## Poisson's ratio, elastic constant C33 and lattice parameter a in a set of crystals with the hcp structure

Calculations with SevenNet-l3i5 in SevenNet provide the Poisson's ratio, elastic constant C33 and lattice parameter a of 7 crystals with the hcp structure, which are given in the table below.

\begin{tabular}{lrrr}
\hline
crystal & Poisson's ratio & C33 (GPa) & a (Å) \\
\hline
Be & 0.3010 & 211 & 2.25 \\
Tc & 0.4128 & 398 & 2.76 \\
Pd & 0.3636 & 257 & 2.79 \\
Al & 0.3922 & 80 & 2.83 \\
Ti & 0.4313 & 143 & 2.95 \\
Sc & 0.2604 & 104 & 3.31 \\
Y & 0.3409 & 63 & 3.65 \\
\hline
\end{tabular}

A tendency can be seen in the table: a larger lattice parameter a mostly comes with a lower elastic constant C33. Not every pair follows this pattern. For Tc the lattice parameter a is 2.76 Å and for Be it is 2.25 Å, so Tc has the larger lattice parameter a, yet the elastic constant C33 of Tc, 398 GPa, is higher than the 211 GPa of Be. Of the crystals listed, Y has the largest lattice parameter a, 3.65 Å, and Be the smallest, 2.25 Å.